**Calculated band gap and electron affinity of films with (110) faces**

For 16 films with (110) faces, the table gives the band gap and electron affinity as PBE calculations in GPAW 26.7.0 yield them. The crystal structures rest on a relaxation with PBEsol, carried out before the present calculations.

| crystal | crystal structure | film | band gap (eV) | electron affinity (eV) |
|---|---|---|---|---|
| Hg5Te3Se2(110) | – | 12 Å, Se at the surface | 0.294 | 4.7 |
| InN(110) | zinc blende | 8.8 Å | 0.470 | 4.7 |
| Hg2TeSe(110) | Pmc2_1 | 7.7 Å | 0.702 | 4.3 |
| GaAs(110) | zinc blende | 10.0 Å | 0.799 | 4.0 |
| SiTe2(110) | I-42d | 20.0 Å | 0.942 | 4.2 |
| SnO2(110) | I4_1/amd | 4.3 Å | 1.402 | 4.7 |
| AlP(110) | zinc blende | 7.7 Å | 1.425 | 4.2 |
| SnS2(110) | I-42d | 10.2 Å | 1.536 | 4.9 |
| MgO(110) | rock salt | 8.9 Å | 2.101 | 2.5 |
| C(110) | diamond | 5.0 Å, H-capped | 2.333 | 1.2 |
| BN(110) | – | 8 Å, B at the surface | 2.404 | 4.0 |
| Na2PS3(110) | C2/m | 11.1 Å | 2.858 | 2.1 |
| SnC(110) | zinc blende | 3.6 Å, H-capped | 3.219 | 1.7 |
| GaPO4(110) | C222_1 | 9.9 Å | 3.954 | 3.9 |
| BeO(110) | P4_2/mnm | 4.9 Å | 5.490 | 1.5 |
| SrF2(110) | fluorite | 10.2 Å | 5.499 | 0.9 |

The band gap ranges from 0.294 eV for Hg5Te3Se2(110) to 5.499 eV for SrF2(110). The band gap and the electron affinity mostly move in opposite directions in this table. SnS2(110) and Hg2TeSe(110) run against this trend: SnS2(110) has the larger band gap (1.536 eV against 0.702 eV), yet its electron affinity is larger, 4.9 eV against 4.3 eV. Of the crystals in the table, 3 contain tellurium. Their mean band gap is 0.646 eV, against 2.576 eV for the remainder.